Each of the 9 point defects in crystals that contain hafnium in the table was calculated with PBEsol using VASP, and the columns give their defect formation energy and maximum shift of a host atom.

```
crystal    crystal structure                                                                       defect  defect formation energy (eV)  max. shift of a host atom (Å)
Hf4C3N                 Pm-3m                                            N-on-C antisite, cell of 32 atoms                          -2.1                            0.0
HfCoSi                  Imm2  Co interstitial, −0.75% biaxial strain in the (110) plane, cell of 25 atoms                          -2.0                            0.1
HfCo4Mo                F-43m                                          Mo-on-Co antisite, cell of 24 atoms                           0.6                            0.1
HfSi4GeN8                I-4                                             H interstitial, cell of 29 atoms                           1.3                            0.3
HfCrCuSe4               P2/m                                            Se interstitial, cell of 29 atoms                           3.0                            0.2
HfBrN                      –                                          Br vacancy, sheet, cell of 23 atoms                           3.9                            0.1
HfTi2GeO8               Cmm2                                    O vacancy (site 1 of 4), cell of 23 atoms                           4.0                            0.4
ZrHfTi2O8                 P2                                    O vacancy (site 1 of 4), cell of 23 atoms                           6.0                            0.1
HfWO5                   Pmma                                                 Hf vacancy, cell of 27 atoms                          16.0                            0.6
```

The maximum shift of a host atom and the defect formation energy go roughly hand in hand: a larger maximum shift of a host atom usually comes with a higher defect formation energy. The trend does not hold for the H interstitial in HfSi4GeN8 and the O vacancy in ZrHfTi2O8. With 0.3 Å, the H interstitial in HfSi4GeN8 has the larger maximum shift of a host atom (against 0.1 Å for the O vacancy in ZrHfTi2O8), but its defect formation energy is lower: 1.3 eV against 6.0 eV. Of the crystals listed, the Hf vacancy in HfWO5 has the largest maximum shift of a host atom, 0.6 Å, and the N-on-C antisite in Hf4C3N the smallest, 0.0 Å. The 3 crystals that contain oxygen have a mean maximum shift of a host atom of 0.4 Å, compared with 0.1 Å for the rest.

We treat the defects as neutral and give their energies for the exchange of atoms with the pure elements.